## Computed net spin moment per atom and volume per atom of crystals of space group Amm2 that contain boron

For 18 crystals of space group Amm2 that contain boron, the table gives the net spin moment per atom and volume per atom that VASP yields at the PBE level.

| crystal | net moment per atom (μB) | volume per atom (Å³) |
|---|---|---|
| Fe3CoNi2B6 | 0.21 | 7.9 |
| Fe5CoB6 | 0.51 | 8.0 |
| FeNiB2 | 0.29 | 8.0 |
| MnCoB2 | 0.44 | 8.1 |
| MnFeB2 | 0.80 | 8.2 |
| Fe3Co5B4 | 0.92 | 8.8 |
| FeCoB | 0.97 | 8.8 |
| FeNiB | 0.65 | 8.9 |
| VMn11B2C2 | 0.16 | 9.4 |
| FePtB2 | 0.32 | 9.5 |
| TiFeIr2B2 | 0.06 | 11.0 |
| Fe3Os9B5 | 0.10 | 11.7 |
| VCr2Re9B4 | 0.00 | 12.1 |
| Sc3Nb3Ni10B4 | 0.00 | 12.2 |
| CrRe11B4 | 0.00 | 12.3 |
| Cr3Au9B5 | 0.11 | 14.4 |
| Cr6Sn5B2 | 0.00 | 16.2 |
| Cr6Pb5BC | 0.00 | 17.8 |

The 5 crystals that contain cobalt have a mean net spin moment per atom of 0.61 μB, the others one of 0.19 μB. Where the volume per atom is larger, the net spin moment per atom is usually smaller. One exception involves Fe3Co5B4 and Fe3CoNi2B6. The volume per atom of Fe3Co5B4 is larger (8.8 Å³ against 7.9 Å³), but its net spin moment per atom is larger (0.92 μB against 0.21 μB).